# Worked example: Young's modulus, maximum zone-centre phonon frequency without LO shift and minimum optical phonon frequency of crystals of space group P-3m1 that contain oxygen

The table below lists the Young's modulus, maximum zone-centre phonon frequency without LO shift and minimum optical phonon frequency of 9 crystals of space group P-3m1 that contain oxygen. All values were calculated with rigid-ion Morse in LAMMPS 22 Jul 2025.

```
crystal      Young's modulus (GPa)  max. phonon at Γ, no LO shift (cm⁻¹)  min. optical phonon at Γ (cm⁻¹)
SnSiO4                        73.2                               1099.93                             -218
BaSr2O3                       93.4                                453.80                               89
Sr2Li2Mg2O5                  123.1                                729.61                               91
Ba2SrTi3O9                   227.3                                759.93                              120
Ba2SrSn3O9                   229.9                                808.50                               96
Ba3ZrSn2O9                   237.9                                844.49                              106
Ba2SrZr3O9                   258.7                                929.05                               81
CoNi5O6                      280.2                                716.81                               87
Zr2GeO6                      307.3                                756.47                             -161
```

In this table, Young's modulus and minimum optical phonon frequency are not related in any clear way. The lowest Young's modulus in this set, 73.2 GPa, belongs to SnSiO4, and the highest Young's modulus, 307.3 GPa, belongs to Zr2GeO6. For the 3 crystals that contain zirconium, the Young's modulus averages 268.0 GPa. The remaining crystals average 171.2 GPa. When the phonon frequencies are read from this table, any negative value is to be understood as an imaginary frequency. A structure with an imaginary frequency is not stable in this form.